Listed below are 8 crystals of four elements together with their band gap and elastic constant C13. These values were obtained from SG4 calculations in VASP 6.6.1.

\begin{tabular}{lrr}
\hline
crystal & band gap (eV) & C13 (GPa) \\
\hline
Al4GaSb2As3 (I-4m2) & 0.576 & 50 \\
In4GeSb2Te (I-42m) & 0.000 & 34 \\
Ga3CuP2S2 (P-4m2) & 0.754 & 68 \\
Al4GaAs3P2 (I-4m2) & 1.264 & 60 \\
InCu2BSe4 (I-4) & 0.606 & 67 \\
Ga3CuP2Se2 (P-4m2) & 0.504 & 61 \\
AlTlAsP (R3m) & 0.208 & 36 \\
GaHgSbSe (R3m) & 0.000 & 32 \\
\hline
\end{tabular}

A tendency is apparent: where the band gap is larger, the elastic constant C13 is usually higher as well. This does not hold for Al4GaAs3P2 and InCu2BSe4. The band gap is 1.264 eV for Al4GaAs3P2 and 0.606 eV for InCu2BSe4, whereas the elastic constant C13 is 60 GPa for Al4GaAs3P2 and 67 GPa for InCu2BSe4, so that the elastic constant C13 of Al4GaAs3P2 is lower. Averaged over the 3 crystals that contain antimony, the band gap is 0.192 eV. For the others, the average is 0.667 eV.